Worked example: maximum zone-centre phonon frequency without LO shift, shear modulus and elastic constant C12 of crystals that contain antimony

For this exercise we take 9 crystals that contain antimony and tabulate their maximum zone-centre phonon frequency without LO shift, shear modulus and elastic constant C12, values that were calculated with PBEsol using GPAW 26.7.0.

\begin{tabular}{lrrrr}
\hline
crystal & structure & max. phonon at Γ, no LO shift (cm⁻¹) & shear modulus (GPa) & C12 (GPa) \\
\hline
K3SbTe4 & I-43m & 183 & 4.05 & 7.27 \\
ZnSnSb2 & I-42d & 203 & 24.20 & 37.50 \\
MnNiSb & half-Heusler & 245 & 56.16 & 96.91 \\
In4Sb3P & P-43m & 278 & 22.67 & 38.29 \\
Rb2Mg2SbP & P4mm & 294 & 16.50 & 7.98 \\
Al4Sb2AsP & P3m1 & 420 & 32.76 & 42.75 \\
Al3SbAsP & P3m1 & 425 & 36.49 & 42.73 \\
GaB2SbAs2 & I-4m2 & 618 & 71.64 & 26.00 \\
BSbO4 & I4\_1/amd & 962 & 126.98 & 12.02 \\
\hline
\end{tabular}

Broadly speaking, the crystals with a higher shear modulus are also those with a higher maximum zone-centre phonon frequency without LO shift, though the link is a tendency rather than a rule. A case that runs against it is ZnSnSb2, whose shear modulus of 24.20 GPa exceeds the 16.50 GPa of Rb2Mg2SbP, while its maximum zone-centre phonon frequency without LO shift of 203 cm⁻¹ is lower than the value for Rb2Mg2SbP, 294 cm⁻¹.

We find another departure from the pattern in MnNiSb and Al4Sb2AsP. With 56.16 GPa, the shear modulus of MnNiSb is higher than the 32.76 GPa of Al4Sb2AsP, and yet the maximum zone-centre phonon frequency without LO shift of MnNiSb, 245 cm⁻¹, is lower than that of Al4Sb2AsP, 420 cm⁻¹. The maximum zone-centre phonon frequency without LO shift ranges from 183 cm⁻¹ for K3SbTe4 up to 962 cm⁻¹ for BSbO4.